**Surface energy, density of states near the Fermi level and work function across films with (111) faces**

PySCF calculations with PBE give the surface energy, density of states near the Fermi level and work function of the 8 films with (111) faces listed here.

```
crystal        crystal structure    film  surface energy (J/m²)  DOS within 0.2 eV of the Fermi level (states/eV per atom)  work function (eV)
Cs2MoCl6(111)              Fm-3m   6.1 Å                   0.08                                                      0.798               4.960
W(111)                       bcc   7.4 Å                   3.79                                                      0.944               4.228
Cu(111)                      fcc  12.6 Å                   1.25                                                      0.315               4.787
La3Sn(111)            Cu3Au type   8.7 Å                   0.76                                                      1.293               3.048
In2Au(111)          antifluorite  11.6 Å                   0.49                                                      0.488               3.978
Ru(111)                      fcc  17.6 Å                   2.39                                                      1.150               4.963
TaAg3(111)            Cu3Au type   9.6 Å                   0.89                                                      1.532               4.402
Ag(111)                      fcc  16.8 Å                   0.77                                                      0.283               4.478
```

Among these crystals, W(111) shows the highest surface energy and Cs2MoCl6(111) the lowest, with 3.79 J/m² and 0.08 J/m². No clear trend links the surface energy to the work function for these crystals. La3Sn(111) and Ag(111) match closely in surface energy, at 0.76 J/m² and 0.77 J/m², yet their work functions are 3.048 eV and 4.478 eV.